For 8 crystals that contain sulfur, the longitudinal speed of sound and shear modulus were calculated with MACE-MPA-0+D3(BJ) using MACE. The results are tabulated below. Mean atomic masses were taken from the formulas, not from the calculations.

```
crystal,structure,longitudinal speed of sound (km/s),shear modulus (GPa),mean atomic mass (u)
NaTaSO2,P4/mmm,6.576,80,53.60
LiInS2,R-3m,5.352,42,46.47
ZrHfSn2S8,C2/m,4.325,25,63.63
Ca6Si2SO,C2/m,5.893,25,34.47
Mg4HfTiS8,P222_1,5.229,17,41.43
LiAgS,Cmcm,3.200,13,48.96
CdS,zinc blende,3.924,12,72.23
In3Sb3Te4SeS4,Cm,2.838,12,95.16
```

Crystals with a higher longitudinal speed of sound mostly had a higher shear modulus as well. Against this tendency, the shear modulus of Ca6Si2SO (25 GPa) was lower than that of LiInS2 (42 GPa), even though Ca6Si2SO had the higher longitudinal speed of sound (5.893 km/s against 5.352 km/s).